Table of band gap, elastic constant C11, longitudinal speed of sound and maximum zone-centre phonon frequency without LO shift for crystals of space group P3m1

The table lists band gap, elastic constant C11, longitudinal speed of sound and maximum zone-centre phonon frequency without LO shift for 7 crystals of space group P3m1, calculated with PBE in the unnamed plane-wave code. The calculations say nothing about whether all of these crystals can be prepared. Some are purely hypothetical.

```
crystal    band gap (eV)  C11 (GPa)  longitudinal speed of sound (km/s)  max. phonon at Γ, no LO shift (cm⁻¹)
WMoN2                0.0        346                                5.92                                 704.5
AlIn2Sb2P            0.0         82                                4.07                                 309.6
CaTiTeO2             0.0        115                                5.02                                 549.4
AlGaBAs3             0.2        136                                5.56                                 612.7
ZnCd5SeS5            0.7         76                                4.05                                 284.4
Mg3TeS2              1.3         73                                4.94                                 362.3
ScInN2               1.4        212                                6.16                                 549.1
```

Across the table, the elastic constant C11 ranges from 73 GPa for Mg3TeS2 to 346 GPa for WMoN2. A higher elastic constant C11 mostly goes with a higher longitudinal speed of sound in this set. The tendency does not hold in every case. Compare WMoN2 and ScInN2: the former has the higher elastic constant C11 (346 GPa against 212 GPa), but its longitudinal speed of sound is lower (5.92 km/s against 6.16 km/s).